## Calculated surface energy, maximum atomic spin moment and work function of films with (010) faces

We calculated the surface energy, maximum atomic spin moment and work function for 6 films with (010) faces using PBEsol in Quantum ESPRESSO, and the results are gathered in the table.

```
crystal        crystal structure   film  surface energy (J/m²)  max. spin moment of an atom (μB)  work function (eV)
Sr3Fe2O5(010)               Immm  7.6 Å                    1.0                              2.86                2.36
FeNiB(010)                  Ima2  7.5 Å                    3.2                              2.48                4.03
MnMo(010)                   Cmmm  8.5 Å                    2.9                              2.22                4.74
Fe3Ni(010)                  Cmmm  3.9 Å                    2.6                              2.73                4.89
MnFeB2(010)               Pmc2_1  4.0 Å                    3.5                              2.09                5.00
Fe2Co(010)                  Fmmm  9.9 Å                    2.7                              2.74                5.02
```

Looking down the table, you will see that a lower surface energy mostly comes with a larger maximum atomic spin moment, although not in every case. FeNiB(010) runs against this trend. Its maximum atomic spin moment is larger than that of MnMo(010) (2.48 μB against 2.22 μB), yet its surface energy is higher (3.2 J/m² against 2.9 J/m²).